The following table contains calculated estimated Vickers hardness, transverse speed of sound, density and longitudinal speed of sound for 7 crystals that contain aluminium. All calculations used MACE-MPA-0 and were run in MACE.

```
crystal       structure  estimated Vickers hardness (GPa)  transverse speed of sound (km/s)  density (g/cm³)  longitudinal speed of sound (km/s)
AlP            wurtzite                              6.50                             4.313              2.3                               8.032
Al3AsP2           I-4m2                              6.35                             3.872              2.8                               7.300
AlInP2            P-4m2                              5.98                             3.316              3.6                               6.227
AlSb           wurtzite                              3.66                             2.425              4.1                               4.510
Al3BSb2As2         Amm2                              3.96                             2.473              4.3                               4.752
Al2Ga3Sb3As2        R3m                              3.98                             2.356              4.7                               4.330
AlGaIn2Sb4         Pmm2                              3.13                             2.007              5.1                               3.775
```

The density ranges from 2.3 g/cm³ for AlP to 5.1 g/cm³ for AlGaIn2Sb4. The transverse speed of sound and the density are inversely correlated in this set: a higher transverse speed of sound is mostly accompanied by a lower density. Al3BSb2As2 and AlSb depart from this trend: Al3BSb2As2 has the higher transverse speed of sound (2.473 km/s against 2.425 km/s), yet its density is higher (4.3 g/cm³ against 4.1 g/cm³). Of the crystals listed, 4 contain antimony. Their density averages 4.5 g/cm³, whereas the remaining crystals average 2.9 g/cm³.